Here are 12 crystals of space group R3m, with their Debye temperature and maximum zone-centre phonon frequency without LO shift as calculated with PET-OMat-S using UPET 0.3.1.

```
crystal      elastic Debye temperature (K)  max. phonon at Γ, no LO shift (cm⁻¹)
SrZrPd2Bi2                           202.2                                   182
Zn2TeSe                              232.9                                   197
Y2Pt2BiSb                            245.5                                   190
NbSi3Ge3C                            255.8                                   734
SrTiNi2Sb2                           303.6                                   274
Ga5Sb2P3                             306.0                                   344
Ga7Sb2As2P3                          313.1                                   347
AlNiCu3                              380.7                                   325
Al5CoNi                              391.3                                   343
TaNb2VN4                             447.7                                   577
Hf2Ti3C2N3                           653.2                                   687
Si4SnC5                              878.2                                   909
```

Si4SnC5 tops the list for maximum zone-centre phonon frequency without LO shift with 909 cm⁻¹, while SrZrPd2Bi2 comes last with 182 cm⁻¹. By and large, the higher the maximum zone-centre phonon frequency without LO shift, the higher the Debye temperature. Not every pair fits. With a maximum zone-centre phonon frequency without LO shift of 734 cm⁻¹, NbSi3Ge3C is ahead of Al5CoNi at 343 cm⁻¹, but its Debye temperature of 255.8 K is lower than the 391.3 K of Al5CoNi.